Here are 17 aluminium vacancies, and for each one we've got the outward shift of the neighbours and density of states near the Fermi level, computed with r2SCAN using the unnamed plane-wave code.

| crystal | crystal structure | defect | mean outward shift of neighbours (Å) | DOS within 0.4 eV of the Fermi level (states/eV per atom) |
|---|---|---|---|---|
| Al3Rh2Ru | P4/mmm | Al vacancy (14-fold site), cell of 23 atoms | −0.021 | 0.478 |
| Al8Mo3 | C2/m | Al vacancy (site 1 of 4), cell of 32 atoms | −0.049 | 0.329 |
| TiNbAl6 | Cmmm | Al vacancy (site 2 of 3), cell of 47 atoms | −0.038 | 0.385 |
| Zr5Al2C3 | R-3m | Al vacancy, cell of 29 atoms | 0.004 | 0.373 |
| Al3Ru2 | I4/mmm | Al vacancy (next to 9 Al and 5 Ru), cell of 44 atoms | −0.039 | 0.340 |
| AlNi | R-3m | Al vacancy, +1.6% biaxial strain in the (0001) plane, cell of 31 atoms | −0.015 | 0.504 |
| Al3Ni | Cmmm | Al vacancy (next to 10 Al and 2 Ni), cell of 31 atoms | −0.039 | 0.409 |
| V2AlC | P6_3/mmc | Al vacancy, cell of 31 atoms | −0.011 | 0.602 |
| ThAl8Fe4 | I4/mmm | Al vacancy (10-fold site), cell of 25 atoms | −0.028 | 0.530 |
| Al3Cu2 | P-3m1 | Al vacancy (6-fold site), cell of 44 atoms | −0.067 | 0.230 |
| Al5Mo | R-3c | Al vacancy (next to 9 Al and 3 Mo), cell of 47 atoms | −0.043 | 0.191 |
| GaAlSb2 | C2/m | Al vacancy, cell of 31 atoms | −0.005 | 0.358 |
| Al7Si | P4/mmm | Al vacancy (site 1 of 3), cell of 31 atoms | −0.046 | 0.385 |
| Al2RuB6 | R-3m | Al vacancy, cell of 35 atoms | 0.018 | 0.223 |
| Al3Pt2 | P-3m1 | Al vacancy (6-fold site), cell of 44 atoms | 0.001 | 0.207 |
| ZrHfAl4C5 | R3m | Al vacancy (site 1 of 4), cell of 32 atoms | 0.051 | 0.248 |
| Y3Ti3Al2C2 | P4mm | Al vacancy (8-fold site), cell of 29 atoms | 0.016 | 0.766 |

The Al vacancy in Y3Ti3Al2C2 has the highest density of states near the Fermi level here, 0.766 states/eV per atom. At the other end is the Al vacancy in Al5Mo, with 0.191 states/eV per atom. If you try to line up density of states near the Fermi level against outward shift of the neighbours here, no pattern really shows up. Of the crystals listed, 4 contain carbon. Their density of states near the Fermi level averages 0.497 states/eV per atom, against 0.351 states/eV per atom for the remaining ones.